**Calculated values of band gap, density of states near the Fermi level, work function and mean nearest-neighbour distance for films that contain antimony**

Calculations with PBE in VASP 6.6.1 supply the band gap, density of states near the Fermi level, work function and mean nearest-neighbour distance of 8 films that contain antimony, and the table collects the results.

| crystal | crystal structure | film | band gap (eV) | DOS within 0.2 eV of the Fermi level (states/eV per atom) | work function (eV) | mean nearest-neighbour distance (Å) |
|---|---|---|---|---|---|---|
| CoSbS(100) | Pmn2_1 | 7.3 Å | 0.000 | 0.778 | 4.785 | 2.2441 |
| LiPd2Sb(110) | Heusler | 11.3 Å | 0.000 | 0.424 | 4.212 | 2.6859 |
| AuSb2(001) | Pa-3 | 6.8 Å | 0.000 | 0.653 | 4.528 | 2.7523 |
| ZnSiSb2(11-20) | P3m1 | 6.5 Å | 0.000 | 0.588 | 4.843 | 2.5730 |
| SnPb2Sb3(100) | – | 9 Å, Pb at the surface | 0.000 | 0.396 | 4.071 | 3.0597 |
| NiSb2(010) | Pnnm | 9.5 Å | 0.000 | 0.548 | 4.535 | 2.5185 |
| NiSbS(001) | P2_13 | 6.0 Å | 0.000 | 0.698 | 4.546 | 2.3538 |
| Ni3Sn2Sb2(001) | C2/m | 15.5 Å | 0.000 | 0.496 | 4.157 | 2.5702 |

As a tendency, the crystals whose mean nearest-neighbour distance is larger show a lower density of states near the Fermi level, even if a few do not fit. Compare AuSb2(001) with Ni3Sn2Sb2(001): AuSb2(001) has the larger mean nearest-neighbour distance, 2.7523 Å against 2.5702 Å, while its density of states near the Fermi level of 0.653 states/eV per atom is higher than the 0.496 states/eV per atom of Ni3Sn2Sb2(001). Of all the crystals in the table, SnPb2Sb3(100) has the largest mean nearest-neighbour distance, at 3.0597 Å, whereas CoSbS(100) has the smallest mean nearest-neighbour distance, at 2.2441 Å.